Maximum atomic spin moment and gap between filled and empty levels of point defects in crystals that contain iron

Entries: 12 point defects in crystals that contain iron. For each, maximum atomic spin moment and gap between filled and empty levels as calculated with PBEsol (VASP).

| crystal | crystal structure | defect | max. spin moment of an atom (μB) | gap between filled and empty levels (eV) |
|---|---|---|---|---|
| MnFeC2O6 | R-3 | Ga-doped, cell of 40 atoms | 4.50 | 0.000 |
| Na4MnFeCl8 | P2/m | 12.5% Pb | 4.38 | 0.000 |
| MgFeF4 | Cmmm | Mg vacancy, cell of 23 atoms | 3.96 | 0.164 |
| Fe2Se3O9 | P6_3/m | Fe-on-Se antisite, cell of 28 atoms | 3.92 | 0.149 |
| BiFeO3 | R3c | Fe-on-Bi antisite, cell of 30 atoms | 3.84 | 0.485 |
| FePO3 | R3m | P vacancy, cell of 39 atoms | 3.77 | 0.000 |
| ScFeO3 | R32 | Sc vacancy, cell of 39 atoms | 3.70 | 0.410 |
| AlFe2BiO6 | R3 | Pb-doped, cell of 40 atoms | 3.65 | 0.163 |
| CaFeP2O7 | P-1 | As-doped, cell of 44 atoms | 3.60 | 0.419 |
| FeS2 | Pa-3 | 6.25% P | 0.30 | 0.000 |
| Ga3Fe | P4_2/mnm | 8.33% Ge | 0.30 | 0.000 |
| FeAsS | P2_1/c | Se-doped, cell of 36 atoms | 0.18 | 0.000 |

Gap between filled and empty levels versus maximum atomic spin moment: no discernible pattern. Ga-doped MnFeC2O6 has the largest maximum atomic spin moment in the table, 4.50 μB. Se-doped FeAsS has the smallest, 0.18 μB. The P vacancy in FePO3 and the Sc vacancy in ScFeO3: nearly equal maximum atomic spin moment (3.77 μB, 3.70 μB), clearly different gap between filled and empty levels (0.000 eV, 0.410 eV).